Calculated distance to the site's neighbours and maximum gap near the Fermi level for point defects in crystals that contain oxygen

The table below lists the distance to the site's neighbours and maximum gap near the Fermi level of 16 point defects in crystals that contain oxygen. I calculated all values with PBE in the unnamed code.

| crystal | crystal structure | defect | mean distance to neighbours (Å) | max. gap near the Fermi level (eV) |
|---|---|---|---|---|
| ZnSiO3 | C2/m | N-doped, cell of 30 atoms | 1.87 | 1.569 |
| WSiO4 | I-4m2 | Al-doped, cell of 24 atoms | 1.76 | 2.156 |
| MgCdSn2O6 | R3 | Ta-doped, cell of 40 atoms | 2.03 | 1.718 |
| ZrTi3O8 | C222 | S-doped, cell of 36 atoms | 2.39 | 2.030 |
| W3MoO12 | P4 | Nb-doped, cell of 32 atoms | 1.94 | 0.286 |
| NbAlO4 | C2/m | As-doped, cell of 48 atoms | 2.52 | 1.480 |
| BaSrIn2O5 | Cc | Pb-doped, cell of 36 atoms | 2.80 | 1.312 |
| K2Al2Sb2O7 | P-3m1 | Pb-doped, cell of 26 atoms | 2.12 | 2.841 |
| MgZn4O5 | R3m | In-doped, cell of 30 atoms | 2.12 | 0.561 |
| BaSb2O6 | P-31m | Y-doped, cell of 54 atoms | 2.48 | 2.667 |
| CaO | I4/mmm | Na-doped, +3% biaxial strain in the (001) plane, cell of 32 atoms | 2.55 | 3.748 |
| Zr3HfO8 | Pmm2 | 3.12% F | 2.21 | 4.166 |
| SrCeO3 | P3m1 | K-doped, cell of 30 atoms | 2.83 | 1.873 |
| Mg2ZnO3 | P-3m1 | S-doped, cell of 54 atoms | 2.33 | 2.476 |
| Si2GeO6 | C2 | 12.5% Ga | 1.84 | 4.210 |
| MgTiO3 | R-3 | Sb-doped, cell of 40 atoms | 2.25 | 1.881 |

There is no obvious pattern connecting the maximum gap near the Fermi level with the distance to the site's neighbours in this set. The distances to the site's neighbours range from 1.76 Å for Al-doped WSiO4 up to 2.83 Å for K-doped SrCeO3.